## Table of density of states near the Fermi level and volume per atom for crystals of space group P4/mmm that contain nickel

This table holds calculated density of states near the Fermi level and volume per atom for 12 crystals of space group P4/mmm that contain nickel. The method is r2SCAN, and the program is the unnamed code. Mean atomic mass comes straight from the formula, not from the calculations.

| crystal | DOS within 0.2 eV of the Fermi level (states/eV per atom) | mean atomic mass (u) | volume per atom (Å³) |
|---|---|---|---|
| La2NiSiTe6 | 0.5 | 113.0 | 28.80 |
| La2NiSiSe6 | 0.4 | 83.8 | 22.65 |
| In2Ni | 0.5 | 96.1 | 19.48 |
| La2NiSiS6 | 0.2 | 55.7 | 19.25 |
| Y2NiSiS6 | 0.3 | 45.7 | 18.49 |
| CoNiSn2 | 0.6 | 88.8 | 15.30 |
| NiAgIr2 | 1.4 | 137.8 | 14.02 |
| NiAgRu2 | 1.2 | 92.2 | 13.65 |
| NiPt | 1.0 | 126.9 | 13.11 |
| Al3Ni2Pt | 0.4 | 65.6 | 12.65 |
| Al3Ni2Ru | 0.3 | 49.9 | 12.32 |
| Mn2FeNi | 1.3 | 56.1 | 10.23 |

The density of states near the Fermi level ranges from 0.2 states/eV per atom for La2NiSiS6 up to 1.4 states/eV per atom for NiAgIr2. Crystals with a higher density of states near the Fermi level mostly have a higher mean atomic mass too.

Compare Mn2FeNi and La2NiSiTe6. The density of states near the Fermi level of Mn2FeNi is higher, 1.3 states/eV per atom against 0.5 states/eV per atom, but its mean atomic mass is lower: 56.1 u against 113.0 u. Averaged over the 4 crystals that contain silicon, the density of states near the Fermi level is 0.3 states/eV per atom. Over the remaining ones it is 0.8 states/eV per atom.